Computed band gaps for a set of crystals that contain potassium

The table holds band gaps for 11 crystals that contain potassium. The values come from PBEsol calculations run in FLEUR. All calculations use structures relaxed earlier with r2SCAN. Unlike the other columns, the mean atomic mass needs no calculation beyond the formula.

```
crystal	structure	band gap (eV)	mean atomic mass (u)
KBi2	cubic Laves	0.00	152.4
KAu	CsCl type	0.00	118.0
KSnSb	P6_3mc	0.26	93.2
KHgCl3	cubic perovskite	0.00	69.2
KSnP	P6_3mc	0.78	62.9
K3Sb	P6_3/mmc	0.40	59.8
K2Se	antifluorite	2.05	52.4
RbK2Cl3	Immm	4.93	45.0
KBaTiNbO6	F-43m	1.61	41.3
KNbO3	R3m	2.28	36.0
KNaNb2O6	R3m	2.32	34.4
```

Band gap and mean atomic mass tend to move in opposite directions in this table. An exception: RbK2Cl3, with band gap 4.93 eV, has a mean atomic mass of 45.0 u, while KNbO3, with band gap 2.28 eV, has 36.0 u. So RbK2Cl3 has the larger band gap, but its mean atomic mass is higher.